# Band gap, ionisation energy and electron affinity for a set of sheets that contain selenium

This section collects band gap, ionisation energy and electron affinity for 8 sheets that contain selenium. The values are results of LDA calculations carried out with GPAW 26.7.0. The geometries were taken from an earlier relaxation with PBE+D3(BJ).

| crystal | form | band gap (eV) | ionisation energy (eV) | electron affinity (eV) |
|---|---|---|---|---|
| MoSe2 | 2 layers | 1.06 | 5.3 | 4.283 |
| WMoSe4 | single layer | 1.50 | 5.5 | 3.974 |
| GaSe | parallel, Se over Ga | 1.31 | 5.5 | 4.178 |
| GeAsSe | 3 layers | 1.44 | 5.7 | 4.300 |
| Hf4Se3S5 | 2 layers | 0.57 | 6.1 | 5.508 |
| Bi2Sb4Te6Se3 | 2 layers | 0.45 | 4.9 | 4.503 |
| HfSe2 | 2 layers | 0.39 | 6.3 | 5.886 |
| BiSb3Te5Se | 2 layers | 0.30 | 5.0 | 4.734 |

- The band gap ranges from 0.30 eV for BiSb3Te5Se to 1.50 eV for WMoSe4.
- There is a general tendency for the band gap to be smaller in crystals whose electron affinity is larger.
- Not every pair follows the rule. For GeAsSe the electron affinity is 4.300 eV and for MoSe2 it is 4.283 eV, yet the band gap of GeAsSe (1.44 eV) is larger than that of MoSe2 (1.06 eV).